Gallium-doped crystals that contain oxygen: change in volume per atom, distance to the site's neighbours and substitution energy

Below you'll find change in volume per atom, distance to the site's neighbours and substitution energy of 11 gallium-doped crystals that contain oxygen, as calculated with PET-OMat-S in UPET.

| crystal | crystal structure | defect | change in volume (%) | mean distance to neighbours (Å) | substitution energy (eV) |
|---|---|---|---|---|---|
| MgZn3O4 | P3m1 | Ga-doped, cell of 48 atoms | 0.30 | 1.9108 | -0.21 |
| In2Ge2O7 | C2/m | Ga-doped, cell of 33 atoms | 0.26 | 1.8516 | 1.36 |
| Hf2SiSnO8 | I-4m2 | Ga-doped, cell of 48 atoms | 1.33 | 1.8522 | 4.40 |
| ZrHfGe2O8 | I-4 | Ga-doped, cell of 24 atoms | 1.01 | 1.8805 | 1.41 |
| SiGeN2O | Cm | Ga-doped, cell of 30 atoms | 2.37 | 1.8862 | 3.19 |
| MgZn2CdO4 | Amm2 | Ga-doped, cell of 32 atoms | -1.88 | 1.9027 | -1.50 |
| SrTi2PbO6 | I4mm | Ga-doped, cell of 40 atoms | 1.73 | 2.5512 | 0.70 |
| BaGeB2O6 | R-3 | Ga-doped, cell of 70 atoms | 0.46 | 2.0066 | 0.35 |
| Cd2SiGeO6 | R3 | Ga-doped, cell of 40 atoms | 1.64 | 2.0140 | 3.29 |
| Mg2Zn3O5 | R3m | Ga-doped, cell of 30 atoms | 0.71 | 1.9209 | -0.04 |
| SiGe3O8 | C2/m | Ga-doped, cell of 48 atoms | 1.91 | 1.9670 | 3.75 |

Ga-doped Hf2SiSnO8 has the highest substitution energy here (4.40 eV), and Ga-doped MgZn2CdO4 the lowest (-1.50 eV). By and large, the substitution energy is higher for crystals whose change in volume per atom is larger. Ga-doped SiGeN2O goes against this: its change in volume per atom is larger than that of Ga-doped Hf2SiSnO8 (2.37 % against 1.33 %), yet its substitution energy is lower, 3.19 eV against 4.40 eV. Mean substitution energy: 3.66 eV for the 4 crystals that contain silicon, 0.30 eV for all the others. All defects here are neutral, with energies given for atoms exchanged with the pure elements.